### Comparing formation energy and maximum atomic spin moment among crystals of space group Imma

Using VASP with PBEsol, the formation energy and maximum atomic spin moment were calculated for 11 crystals of space group Imma, and the results are gathered in the table. Unlike the other columns, the mean atomic mass comes from the formula alone rather than from the calculations.

| crystal | mean atomic mass (u) | formation energy (eV/atom) | max. spin moment of an atom (μB) |
|---|---|---|---|
| LaNdZr2O7 | 53 | -3.5767 | 2.8 |
| CaRuO3 | 38 | -1.9156 | 1.0 |
| CrFe2O4 | 33 | -1.5366 | 3.4 |
| TiCrN2 | 32 | -1.2573 | 2.3 |
| TiCrCuS4 | 42 | -0.9490 | 2.7 |
| TiAlCu | 46 | -0.3197 | 0.6 |
| YMnCo | 68 | -0.0705 | 2.2 |
| MnFe2Co | 56 | 0.0418 | 2.5 |
| CoRh | 81 | 0.0877 | 1.7 |
| CoCu | 61 | 0.1591 | 1.6 |
| MnCoIr | 102 | 0.1997 | 3.6 |

Looking down the table, the crystals with a higher formation energy mostly show a higher mean atomic mass as well. TiCrN2 does not fit this tendency: its formation energy is higher than that of LaNdZr2O7 (-1.2573 eV/atom against -3.5767 eV/atom), yet its mean atomic mass is lower (32 u against 53 u). The formation energy spans from -3.5767 eV/atom for LaNdZr2O7 up to 0.1997 eV/atom for MnCoIr. On average, the formation energy comes to -2.3430 eV/atom for the 3 crystals that contain oxygen and to -0.2635 eV/atom for the others.